## Table of band gaps: crystals that contain strontium

The table lists band gaps for 16 crystals that contain strontium, calculated with PBEsol in FLEUR. Before these calculations, each structure was relaxed with HSE06. The mean atomic mass is derived from the formula alone.

```
crystal    structure  mean atomic mass (u)  band gap (eV)
Ba4SrO5         I4/m                  71.7            2.1
Sr2AgAuO4       C2/m                  68.0            1.5
SrTaNO2         P4mm                  62.9            1.2
SrHfO3          R-3c                  62.8            4.1
BaSr3O4        Pm-3m                  58.0            2.4
SrGe2PbO6      Fm-3m                  53.6            0.0
SrZrN2          R-3m                  51.7            0.2
SrSnO3        I4/mcm                  50.9            1.9
SrZnO2          Cmcm                  46.2            2.1
SrCaSn2O6     P4/mmm                  46.1            1.5
SrZrO3        I4/mcm                  45.4            3.6
SrZrO3          R-3c                  45.4            3.7
Sr2TiSnO6       I4/m                  43.8            3.2
Sr2ScRuO6      Fm-3m                  41.7            0.0
Sr2SiO4       I4/mmm                  38.2            4.1
SrTiO3          R-3c                  36.7            1.9
```

Band gap rises at each step down the group: SrTiO3 1.9 eV, SrZrO3 (R-3c) 3.7 eV, SrHfO3 4.1 eV. The mean atomic mass does not follow the band gap in any clear way.